### Crystals of space group R-3m: mean nearest-neighbour distance, elastic constant C33 and transverse speed of sound

In the following table I have gathered the mean nearest-neighbour distance, elastic constant C33 and transverse speed of sound of 14 crystals of space group R-3m, which were obtained from PET-MAD-S 1.6 calculations carried out in UPET 0.3.1.

```
crystal,mean nearest-neighbour distance (Å),C33 (GPa),transverse speed of sound (km/s)
Lu2Y,3.421,72,1.414
KLaTe2,3.325,36,1.850
Tl2BrCl,3.253,22,0.942
Sr2PBr,3.092,46,2.319
SrPbCl4,3.029,53,1.796
ScGaSb2,2.900,99,2.055
Pb2IN,2.832,93,1.491
ZnPbSe2,2.795,107,1.667
NaYS2,2.792,75,3.255
Pb2NCl,2.733,99,1.329
Zr2HfTi2N5,2.204,379,4.242
ScTiN2,2.160,446,5.926
ScVC2,2.151,482,5.982
RuMoN2,2.148,360,3.265
```

The elastic constant C33 ranges from 22 GPa for Tl2BrCl, which has the lowest elastic constant C33, up to 482 GPa for ScVC2, which has the highest elastic constant C33. In most cases, the crystals with a higher elastic constant C33 are the ones whose mean nearest-neighbour distance is smaller, so the two properties tend to change in opposite directions.

One exception can be seen when comparing ScGaSb2 with NaYS2. Although ScGaSb2 has the higher elastic constant C33 (99 GPa against 75 GPa), its mean nearest-neighbour distance of 2.900 Å is larger than that of NaYS2, which is 2.792 Å. The crystals Lu2Y and Tl2BrCl break the pattern as well, since Lu2Y combines the higher elastic constant C33 of the two (72 GPa vs. 22 GPa) with a larger mean nearest-neighbour distance (3.421 Å vs. 3.253 Å). The 3 crystals that contain scandium have a mean elastic constant C33 of 342 GPa, compared with 122 GPa for the rest.